Using the unnamed code with r2SCAN+D3(BJ), the surface energy, mean nearest-neighbour distance and band gap of 7 films that contain strontium were calculated, and they are listed in the following table.

| crystal | crystal structure | film | surface energy (J/m²) | mean nearest-neighbour distance (Å) | band gap (eV) |
|---|---|---|---|---|---|
| SrAgBiSe3(010) | P2_1/m | 8.4 Å | 0.654 | 2.72 | 1.6 |
| Sr2N(11-20) | R-3m | 3.8 Å | 0.547 | 2.35 | 0.0 |
| SrCaSbI(110) | P4/mmm | 9.9 Å | 0.369 | 3.18 | 0.8 |
| Sr2HfSnO6(100) | I4/m | 8.5 Å | 1.603 | 2.10 | 3.1 |
| Sr2SnO4(110) | Cmce | 10.4 Å | 1.539 | 2.14 | 2.7 |
| SrO2(100) | Cmcm | 12.9 Å | 0.535 | 1.82 | 3.0 |
| RbSrCO3F(11-20) | P-6m2 | 13.2 Å | 0.604 | 1.84 | 4.3 |

The mean nearest-neighbour distance of SrCaSbI(110), 3.18 Å, is the largest value in the table, and that of SrO2(100), 1.82 Å, is the smallest. As a tendency, the mean nearest-neighbour distance decreases as the band gap increases, so crystals with a larger band gap mostly show a smaller mean nearest-neighbour distance. SrAgBiSe3(010) goes against this tendency: its band gap is larger than that of Sr2N(11-20) (1.6 eV against 0.0 eV), yet its mean nearest-neighbour distance is larger (2.72 Å against 2.35 Å).